For 17 crystals of space group P3m1, the table gives the mean nearest-neighbour distance and minimum direct gap. These values come from calculations with WC, carried out in GPAW. The mean atomic mass in the table is taken from the formula rather than from the calculations.

```
crystal      mean atomic mass (u)  mean nearest-neighbour distance (Å)  minimum direct gap (eV)
Pb3TeSeS                   143.37                                3.031                    0.296
Cd2TeSe                    107.85                                2.676                    0.151
AlIn2Sb3                   103.65                                2.734                    0.149
Cd3HgSe2S2                  94.99                                2.563                    0.169
Zn3Hg3Se2S4                 90.34                                2.424                    0.231
AgGaS2                      60.43                                2.431                    1.064
SrGaGeH                     57.75                                2.134                    0.418
Ga3AsP2                     57.67                                2.387                    1.056
AlGaBAs3                    55.38                                2.269                    0.196
Zn3CdS4                     54.60                                2.339                    1.479
YScGaN3                     40.93                                2.240                    1.762
InBN2                       38.41                                1.701                    0.811
Al3AsP2                     36.30                                2.383                    2.340
Be3CdS4                     33.46                                2.138                    1.966
MgZnO2                      30.42                                1.972                    1.700
GaBN2                       27.14                                1.657                    2.986
AlBN2                       16.45                                1.642                    4.965
```

The mean atomic mass and the mean nearest-neighbour distance tend to move together. A higher mean atomic mass usually comes with a larger mean nearest-neighbour distance, but not in every case. One exception is SrGaGeH compared with Al3AsP2. Although the mean atomic mass of SrGaGeH is higher, at 57.75 u against 36.30 u, its mean nearest-neighbour distance of 2.134 Å is smaller than the 2.383 Å of Al3AsP2.